Mean nearest-neighbour distance and surface energy computed for films that contain manganese

Calculations with PET-OMat-S in UPET yielded the mean nearest-neighbour distance and surface energy of 16 films that contain manganese, which are listed below.

| crystal | crystal structure | film | mean nearest-neighbour distance (Å) | surface energy (J/m²) |
|---|---|---|---|---|
| MnFeGe2(001) | P2_1 | 14.1 Å | 2.40 | 1.4 |
| MnTe2(001) | Fd-3m | 10.9 Å | 2.65 | 0.3 |
| NbMn(10-10) | R-3m | 3.5 Å | 2.25 | 1.8 |
| MnAl(110) | P4/mmm | 11.6 Å | 2.60 | 1.8 |
| MnCo(110) | CsCl type | 6.0 Å | 2.42 | 2.4 |
| MnCo2(0001) | CdI2 type | 17.9 Å | 2.41 | 2.2 |
| MnFe2Co(110) | P4mm | 3.9 Å | 2.43 | 2.5 |
| MnFeP2(010) | Pmn2_1 | 15.5 Å | 2.26 | 2.3 |
| MnFeCoNi(110) | Pmm2 | 4.0 Å | 2.34 | 2.1 |
| LiMnAs(100) | P4/nmm | 7.6 Å | 2.44 | 0.7 |
| Mn2Cu3(100) | C2/m | 7.3 Å | 2.52 | 1.8 |
| MnAl2Cu(110) | P4/mmm | 7.9 Å | 2.56 | 1.5 |
| Mn2AgPdAs2(001) | P-4m2 | 13.0 Å | 2.68 | 0.5 |
| MnSb4(110) | C2/m | 7.9 Å | 2.69 | 0.6 |
| TiVMnFe(110) | P4mm | 4.1 Å | 2.35 | 2.5 |
| Mn8N(111) | Fm-3m | 8.2 Å | 2.03 | 2.6 |

The surface energy tends to be lower where the mean nearest-neighbour distance is larger, although the trend is not strict. One departure from the trend involves MnFe2Co(110) and NbMn(10-10): MnFe2Co(110) has the larger mean nearest-neighbour distance of the two (2.43 Å versus 2.25 Å) but the higher surface energy (2.5 J/m² versus 1.8 J/m²).

Of all entries, MnSb4(110) shows the largest mean nearest-neighbour distance, 2.69 Å, and Mn8N(111) the smallest, 2.03 Å. Despite a similar mean nearest-neighbour distance, 2.42 Å for MnCo(110) and 2.44 Å for LiMnAs(100), the two crystals differ considerably in surface energy: 2.4 J/m² and 0.7 J/m².